Results for point defects in crystals that contain actinium: change in volume per atom and distance to the site's neighbours

The following table gives 6 point defects in crystals that contain actinium together with their change in volume per atom and distance to the site's neighbours, as obtained from r2SCAN calculations run in the unnamed code.

| crystal | crystal structure | defect | change in volume (%) | mean distance to neighbours (Å) |
|---|---|---|---|---|
| AcCl3 | P6_3/m | 16.7% Sr | −0.2 | 3.062 |
| Ac4LiHgGe2 | R-3m | 6.25% Ba | 0.3 | 3.463 |
| AcBa3 | P6_3/mmc | Y-doped, cell of 24 atoms | −3.0 | 4.157 |
| Ac2BrClO2 | P4mm | I-doped, cell of 24 atoms | 3.8 | 3.765 |
| AcN | wurtzite | C-doped, cell of 48 atoms | 0.0 | 2.618 |
| Ac | fcc | 3.7% Cs | 1.7 | 4.149 |

At one end of the range is I-doped Ac2BrClO2, whose change in volume per atom is largest in the table at 3.8 %, and at the other end is Y-doped AcBa3, whose change in volume per atom is smallest, at −3.0 %. If you compare the distance to the site's neighbours with the change in volume per atom crystal by crystal, no clear trend appears.